Volume per atom and density across crystals of space group P4mm

Using SIESTA and PBEsol, the volume per atom and density were calculated for 14 crystals of space group P4mm, as listed in the table below. Keep in mind that the mean atomic mass comes straight from the formula, not from the calculations.

| crystal | volume per atom (Å³) | density (g/cm³) | mean atomic mass (u) |
|---|---|---|---|
| CrAlW2N2 | 11.2 | 11.7 | 79 |
| ZrNbZn2 | 16.5 | 7.9 | 79 |
| NaBiBr2F2 | 19.3 | 6.2 | 72 |
| MnFeNiPd | 12.5 | 9.1 | 69 |
| Na2Cu2TeSe | 20.2 | 5.2 | 63 |
| K2Ca2SbAs | 35.1 | 2.8 | 59 |
| CoSbS3 | 18.6 | 4.9 | 55 |
| ZrSnO3 | 14.3 | 6.0 | 52 |
| ZrNiSi2 | 14.5 | 5.9 | 52 |
| Ca2Li2SbAs | 28.8 | 2.8 | 48 |
| Li2Mn2AsP | 15.0 | 4.2 | 38 |
| YSc4AlN6 | 11.4 | 4.6 | 32 |
| YScAl2N4 | 11.0 | 4.6 | 30 |
| YB5C | 9.6 | 3.8 | 22 |

Averaged over the 3 crystals that contain arsenic, the density is 3.3 g/cm³. For the rest it is 6.4 g/cm³. A higher density tends to come with a higher mean atomic mass in this table.

YSc4AlN6 and K2Ca2SbAs go against this: YSc4AlN6 has a density of 4.6 g/cm³ and K2Ca2SbAs one of 2.8 g/cm³, but the mean atomic mass is 32 u for YSc4AlN6 and 59 u for K2Ca2SbAs, so that of YSc4AlN6 is lower. The atoms in K2Ca2SbAs are spread over more space than those in YSc4AlN6, with 35.1 Å³ per atom against 11.4 Å³. That is why K2Ca2SbAs ends up less dense despite its heavier atoms, since density is mean atomic mass over volume per atom. Likewise, YScAl2N4 does not follow the pattern relative to Ca2Li2SbAs. Its density is higher (4.6 g/cm³, compared with 2.8 g/cm³ for Ca2Li2SbAs), and yet its mean atomic mass of 30 u is lower than the value of 48 u for Ca2Li2SbAs. Although the atoms in Ca2Li2SbAs weigh more on average than those in YScAl2N4, Ca2Li2SbAs has the lower density. Each atom in Ca2Li2SbAs occupies 28.8 Å³, compared with 11.0 Å³ in YScAl2N4, and because density is mean atomic mass divided by volume per atom, the larger volume decides the matter.